We calculated the volume per atom and density of 15 crystals of space group Pmm2 with PET-OMat-S in UPET. The table collects the results.

```
crystal      volume per atom (Å³)  density (g/cm³)
In3Au4Sn                     22.0             11.8
CrWN2                         9.3             11.7
Ni6PdPt                      12.1             11.2
TiWN2                        10.0             10.8
Fe2Co3Ni                     11.1              8.6
ZrTi2Pb3O9                   14.3              7.4
AlCu3                        12.5              7.2
ZrHfV2Si4                    15.7              6.4
GaTlAsP                      26.1              6.1
Ga4SbAs3                     25.3              5.1
GaIn3As3P                    27.4              5.1
AlIn3SbP3                    27.1              4.5
AlGa3SbAsP2                  23.6              4.3
Na2Zn2TeC                    21.8              4.0
AlGaAsP                      22.2              3.8
```

GaIn3As3P has the largest volume per atom in the table (27.4 Å³), and CrWN2 has the smallest volume per atom (9.3 Å³). Crystals with a larger volume per atom tend to have a lower density.

One exception is GaTlAsP, whose volume per atom (26.1 Å³) is larger than that of Na2Zn2TeC (21.8 Å³) while its density (6.1 g/cm³) is higher than that of Na2Zn2TeC (4.0 g/cm³). With a mean atomic mass of 95.00 u against 52.73 u for Na2Zn2TeC, GaTlAsP has the higher density even though its volume per atom is larger. The 5 crystals that contain phosphorus have a mean volume per atom of 25.3 Å³, the others one of 15.4 Å³. A pair with similar volume per atom but clearly different density is In3Au4Sn (22.0 Å³, 11.8 g/cm³) and AlGaAsP (22.2 Å³, 3.8 g/cm³).